Listed below are 16 crystals of three elements with their elastic constant C11, formation energy and elastic constant C33, as obtained from PBEsol calculations in VASP 6.6.1.

```
crystal	structure	C11 (GPa)	formation energy (eV/atom)	C33 (GPa)
TiNbC	R3m	328.39	-0.605	273.0
Sc3GaN4	P4/mmm	424.47	-1.571	383.7
HgPdS2	P3m1	89.47	-0.176	52.2
Be2SeS	I-42d	144.35	-0.942	144.5
Sc4InN5	I4/mmm	416.08	-1.618	366.8
NaGaS2	I-42d	79.27	-0.964	30.2
RuBiO3	R3c	304.74	-1.036	217.9
Ni2SeS	P-6m2	191.47	-0.323	210.3
Ta2ZnO6	P4_2/mnm	252.11	-2.607	380.3
CaAgAs	P6_3/mmc	144.13	-0.760	67.1
Al3InP4	P-4m2	146.51	-0.471	116.8
BaPdO2	P4/mmm	254.61	-1.622	142.3
Ba2NbO4	I4/mmm	231.89	-2.913	204.8
Ta3Al2W3	R32	355.33	-0.109	341.8
Rb2MgF4	I4/mmm	87.50	-3.134	76.8
KGaO2	R-3m	213.75	-1.793	238.7
```

The elastic constant C11 ranges from 79.27 GPa for NaGaS2 to 424.47 GPa for Sc3GaN4. In general, a higher elastic constant C33 goes with a higher elastic constant C11 in this table, although the relation does not hold for every pair. Against this tendency, the elastic constant C11 of Ni2SeS (191.47 GPa) is lower than that of BaPdO2 (254.61 GPa), even though the elastic constant C33 of Ni2SeS (210.3 GPa) is higher than that of BaPdO2 (142.3 GPa). Although the elastic constant C33 is almost equal for Sc3GaN4 and Ta2ZnO6, at 383.7 GPa and 380.3 GPa, the elastic constant C11 differs markedly: 424.47 GPa for Sc3GaN4 against 252.11 GPa for Ta2ZnO6.